For 7 crystals of space group P3m1, the table lists elastic constant C13, Young's modulus, elastic constant C44 and transverse speed of sound. These are calculated values, obtained with PET-OMat-S+D3(BJ) in UPET 0.3.1.

```
crystal   C13 (GPa)  Young's modulus (GPa)  C44 (GPa)  transverse speed of sound (km/s)
Cd2HgTe3       27.5                     29          9                             1.288
Cd2HgSe3       35.0                     37         12                             1.465
Cd2HgS3        41.4                     45         14                             1.691
In2SbAs        27.6                     48         15                             1.795
NaLi5Sb2        6.0                     55         15                             2.702
Ga2InSb3       25.3                     59         20                             2.040
InAlN2         87.5                    205         68                             3.841
```

There is a general tendency for the elastic constant C44 to be higher where the Young's modulus is higher. The mean Young's modulus is 104 GPa for the 3 crystals that contain indium and 42 GPa for all the others.